# Mean nearest-neighbour distance and density: crystals of space group P3m1

Each of the 15 crystals of space group P3m1 in this table has its mean nearest-neighbour distance and density given, calculated with SevenNet-0 in SevenNet 0.13.0.

| crystal | mean nearest-neighbour distance (Å) | density (g/cm³) |
|---|---|---|
| SiSn3 | 2.6968 | 5.0 |
| Al2InSb2As | 2.6559 | 4.5 |
| AlInCO | 2.0201 | 4.8 |
| TiNbC | 2.1387 | 6.2 |
| In2Ag4BrCl5 | 2.7368 | 3.9 |
| MgZn3Se2S2 | 2.4261 | 4.0 |
| MnZn5Cd2O8 | 2.0412 | 5.6 |
| CoNiAsP | 2.3304 | 7.1 |
| ZnCdO2 | 2.0520 | 6.0 |
| Li6Tl5Cd | 2.9747 | 7.6 |
| NbMoSiC | 2.3117 | 7.0 |
| Cu2IF | 2.2002 | 6.1 |
| Ga2SbAs | 2.5400 | 5.2 |
| SiGe2Sn | 2.5182 | 4.7 |
| MgZn2Cd3Se2S4 | 2.4754 | 4.3 |

The density ranges from 3.9 g/cm³ for In2Ag4BrCl5 up to 7.6 g/cm³ for Li6Tl5Cd. Between the mean nearest-neighbour distance and the density there is no clear pattern here.